### Mean nearest-neighbour distance and surface energy of films that contain zirconium

The table lists mean nearest-neighbour distance and surface energy for 13 films that contain zirconium, calculated with MACE-MPA-0 in MACE.

| crystal | crystal structure | film | mean nearest-neighbour distance (Å) | surface energy (J/m²) |
|---|---|---|---|---|
| Zr2ZnPt(110) | P4mm | 9.5 Å | 2.7776 | 1.3 |
| Zr2Si(101) | I4/mcm | 4.1 Å | 2.7200 | 1.9 |
| LiZrNbCu(010) | Pmm2 | 19.5 Å | 2.6510 | 1.2 |
| ZrPtGe2(100) | Pmn2_1 | 4.1 Å | 2.5716 | 1.1 |
| ZrWSi(010) | Ima2 | 12.5 Å | 2.5709 | 2.6 |
| Zr3Ru2MoSi3(010) | Amm2 | 5.9 Å | 2.5578 | 2.3 |
| ZrHfSi4(100) | Pmma | 3.7 Å | 2.5057 | 1.6 |
| ZrVSe4(010) | Pc | 6.3 Å | 2.4515 | 0.4 |
| ZrCuSiP(100) | P4/nmm | 5.3 Å | 2.4395 | 1.7 |
| ZrTiC2(110) | P4/mmm | 6.8 Å | 2.2155 | 2.1 |
| ZrNbN2(11-20) | P-6m2 | 4.6 Å | 2.1094 | 2.2 |
| ZrVC2(11-20) | R-3m | 6.2 Å | 2.0400 | 2.5 |
| ZrTiO4(010) | Pc | 15.0 Å | 1.9151 | 1.2 |

Surface energy and mean nearest-neighbour distance show no clear relation in this table. Mean nearest-neighbour distance is largest for Zr2ZnPt(110), at 2.7776 Å, and smallest for ZrTiO4(010), at 1.9151 Å.